### Calculated minimum direct gaps of crystals of space group C2/m that contain sulfur

Using VASP 6.6.1, the minimum direct gaps of 10 crystals of space group C2/m that contain sulfur were calculated with PBE. The results are tabulated below. The mean atomic mass is derived from the chemical formula rather than from the calculations.

| crystal | minimum direct gap (eV) | mean atomic mass (u) |
|---|---|---|
| RbKLu2S4 | 2.5 | 75.3 |
| Rb2GeS3 | 2.3 | 56.6 |
| LiPS3 | 2.1 | 26.8 |
| Mg3Zn2Be3S8 | 1.9 | 30.4 |
| CdBiS2Br | 1.7 | 93.1 |
| HfPt2SnS8 | 0.9 | 78.7 |
| AlInS3 | 0.9 | 47.6 |
| TlAu3S2 | 0.8 | 143.2 |
| Pb6Te2SeS3 | 0.6 | 139.5 |
| Pb3SeS2 | 0.4 | 127.4 |

Crystals with a higher mean atomic mass mostly have a smaller minimum direct gap. An exception is seen for RbKLu2S4 and Mg3Zn2Be3S8: RbKLu2S4 has the higher mean atomic mass of the two (75.3 u against 30.4 u), yet its minimum direct gap is larger (2.5 eV against 1.9 eV). A further exception is given by TlAu3S2 and Pb3SeS2: the mean atomic mass of TlAu3S2 is higher (143.2 u against 127.4 u), yet its minimum direct gap is larger (0.8 eV against 0.4 eV).